### Computed band gap and volume per atom of crystals that contain barium

Here are band gap and volume per atom for 6 crystals that contain barium. The calculations used LDA and were carried out in Quantum ESPRESSO. The mean atomic mass follows directly from the formula of each crystal.

```
crystal	structure	mean atomic mass (u)	band gap (eV)	volume per atom (Å³)
BaZrAl2O6	P4/mmm	37.9	1.73	10.182
Ba2HfTiO6	P4mm	59.7	2.49	13.255
BaPdO2	P4/mmm	68.9	0.00	15.163
Ba3SrO4	Pm-3m	70.5	1.83	19.435
BaAu5	P6/mmm	187.0	0.00	20.790
Ba2Cl3F	Pn-3m	66.7	5.28	28.039
```

A higher mean atomic mass tends to go with a larger volume per atom. Compare Ba3SrO4 with Ba2Cl3F. The mean atomic mass of Ba3SrO4, 70.5 u, is higher than the 66.7 u of Ba2Cl3F. The volume per atom of Ba3SrO4, 19.435 Å³, is smaller than the 28.039 Å³ of Ba2Cl3F. This goes against the tendency.

With LDA, calculated volumes are typically a bit below measured ones. The densities are a bit above.